Effective hole mass, formation energy and mean nearest-neighbour distance of crystals that contain indium

We have now calculated the effective hole mass, formation energy and mean nearest-neighbour distance for 14 crystals that contain indium, using PBE in VASP, and the results are collected in the table. We did not calculate the mean atomic mass. It is simply worked out from the formula.

```
crystal,structure,hole mass (mₑ),mean atomic mass (u),formation energy (eV/atom),mean nearest-neighbour distance (Å)
AlGaInN3,Cc,0.443,42,-0.582,1.9600
Al2In4As3P3,Cm,0.115,69,-0.313,2.5020
Sc2AlInN4,Cm,0.494,36,-1.075,2.1731
SrLaInO4,I4mm,0.756,58,-2.497,2.1890
Al3In2As4P,Cm,0.405,64,-0.386,2.4781
GaInBP3,Cm,0.346,48,-0.075,2.2068
Sc5AlIn2N8,P3m1,0.966,37,-1.158,2.0827
RbInTe2,I4/mcm,0.742,114,-0.712,3.0889
GaIn2BP4,P-4m2,0.164,54,-0.062,2.3259
Sc2GaIn2Sb5,Imm2,0.433,100,-0.213,2.8060
GaInN2,Pmc2_1,0.142,53,-0.156,2.0227
Y5InN6,C2/m,0.531,54,-1.388,2.4160
Al3Ga3In2N8,Cm,0.528,39,-0.609,1.9474
Al8In2As5P5,Cm,0.424,49,-0.479,2.4305
```

As a rough rule here, the larger the effective hole mass, the lower the formation energy. A case that breaks the pattern is GaInBP3 next to Al2In4As3P3. Its effective hole mass is larger, 0.346 mₑ compared with 0.115 mₑ, and still its formation energy is higher, -0.075 eV/atom compared with -0.313 eV/atom. At the top end of the formation energy column is GaIn2BP4 (-0.062 eV/atom), and at the bottom end is SrLaInO4 (-2.497 eV/atom). The 6 crystals that contain gallium have a mean formation energy of -0.283 eV/atom, compared with -1.001 eV/atom for the rest.